**Calculated values of Poisson's ratio and formation energy for crystals that contain tantalum**

Using the unnamed code with r2SCAN+D3(BJ), I obtained the Poisson's ratio and formation energy of 6 crystals that contain tantalum, listed in the table below.

| crystal | Poisson's ratio | formation energy (eV/atom) |
|---|---|---|
| Ba2TaAlO6 (Fm-3m) | 0.2499 | −3.352 |
| Sr3LiTaO6 (R-3c) | 0.2783 | −3.133 |
| NaTaO3 (R-3) | 0.2867 | −2.889 |
| Na2TaNbO6 (R3) | 0.2870 | −2.822 |
| TaMoS4 (P-6m2) | 0.2518 | −1.157 |
| Ta2AsP (Pc) | 0.2517 | −0.854 |

In this set, the Poisson's ratio is highest for Na2TaNbO6 and lowest for Ba2TaAlO6. For these crystals, knowing the Poisson's ratio says little about the formation energy.